Each row holds one of 18 films with (010) faces. The columns give mean nearest-neighbour distance and surface energy. The values come from calculations with CHGNet 0.3.0 in the chgnet package.

| crystal | crystal structure | film | mean nearest-neighbour distance (Å) | surface energy (J/m²) |
|---|---|---|---|---|
| WMo2(010) | Fmmm | 4.4 Å | 2.6369 | 2.031 |
| Ga(010) | Cmce | 7.7 Å | 2.6316 | 0.215 |
| TiSiGe(010) | Fdd2 | 6.4 Å | 2.6279 | 0.889 |
| Na2MnCl4(010) | Pbam | 5.9 Å | 2.5492 | 0.184 |
| AlCo(010) | C2/m | 5.8 Å | 2.4308 | 1.802 |
| ZnCd3Se2S2(010) | Cm | 4.2 Å | 2.4209 | 0.157 |
| PtSi(010) | Pnma | 7.2 Å | 2.4002 | 0.716 |
| CsO(010) | Immm | 12.7 Å | 2.1909 | 0.040 |
| NbWCN(010) | Cm | 5.8 Å | 2.0937 | 1.702 |
| HfWO4(010) | Cmmm | 10.5 Å | 2.0288 | 0.665 |
| Sr2ZnWO6(010) | P2_1/c | 11.2 Å | 2.0223 | 0.947 |
| HfO2(010) | P2_1/c | 7.8 Å | 2.0174 | 1.835 |
| InAlN2(010) | Pmc2_1 | 17.4 Å | 1.9635 | 0.815 |
| MgZn3O4(010) | Amm2 | 7.9 Å | 1.9198 | 2.096 |
| RuWO5(010) | Amm2 | 7.8 Å | 1.8839 | 0.430 |
| MgV2O6(010) | C2/m | 6.9 Å | 1.7470 | 0.316 |
| V2O5(010) | Pmmn | 11.6 Å | 1.7277 | 0.461 |
| LaBO3(010) | P2_1/m | 5.1 Å | 1.5661 | 0.720 |

The surface energy does not follow the mean nearest-neighbour distance in any clear way here. At 2.096 J/m², MgZn3O4(010) has the highest surface energy in the table. At the other end stands CsO(010), with 0.040 J/m².